Worked example: band gaps for crystals with the cubic perovskite structure

This exercise uses calculated data for 7 crystals with the cubic perovskite structure. The table gives band gaps, obtained with HSE06 in PySCF. The geometries used here come from an earlier relaxation with PBE. One column is not a calculated result. The mean atomic mass follows from the formula of each crystal.

| crystal | mean atomic mass (u) | band gap (eV) |
|---|---|---|
| BaSnO3 | 60.81 | 1.546 |
| KCdCl3 | 51.57 | 2.751 |
| BaTiO3 | 46.64 | 2.937 |
| SrTiO3 | 36.70 | 3.123 |
| SrZrO3 | 45.37 | 4.705 |
| CaHfO3 | 53.31 | 5.208 |
| SrHfO3 | 62.82 | 5.266 |

Does the mean atomic mass follow the band gap? For these crystals, no clear pattern emerges. Take SrTiO3 3.123 eV, SrZrO3 4.705 eV, SrHfO3 5.266 eV. From one member to the next, a single element is replaced by the one below it in its group. Each step increases the band gap. The mean band gap depends on the group. It is 4.365 eV for the 3 crystals that contain strontium. It is 3.111 eV for those that do not.